Calculations with PBE0 in Quantum ESPRESSO were carried out for 13 crystals of three elements, and the resulting minimum direct gaps are collected in the table. The structures used were not relaxed with the present method but had been relaxed earlier with PBEsol. No calculation is needed for the mean atomic mass, which is fixed by the formula of each crystal.

| crystal | structure | minimum direct gap (eV) | mean atomic mass (u) |
|---|---|---|---|
| ZrSiC2 | P6_3mc | 2.221 | 35.83 |
| NaCu3O2 | R-3m | 3.356 | 40.94 |
| LuScO3 | I4/mcm | 3.694 | 53.58 |
| NaYO2 | P6_3/mmc | 4.029 | 35.97 |
| Lu2Hf2O7 | Fd-3m | 4.905 | 74.45 |
| RbNbO3 | Amm2 | 5.107 | 45.27 |
| B6PN5 | P31m | 5.487 | 13.82 |
| CsReO4 | I4_1/amd | 6.473 | 63.85 |
| KYO2 | R-3m | 6.633 | 40.00 |
| CsRbCl2 | P-3m1 | 6.984 | 72.32 |
| RbK5Cl6 | C2/m | 7.222 | 41.14 |
| LiCdF3 | cubic perovskite | 7.228 | 35.27 |
| Cs2TiF6 | P-3m1 | 8.019 | 47.52 |

In this set of crystals, minimum direct gap and mean atomic mass do not appear to be related in any clear way. When only the 3 crystals that contain caesium are considered, the mean minimum direct gap is 7.159 eV. The rest average 4.988 eV. The smallest minimum direct gap is obtained for ZrSiC2 (2.221 eV) and the largest minimum direct gap for Cs2TiF6 (8.019 eV).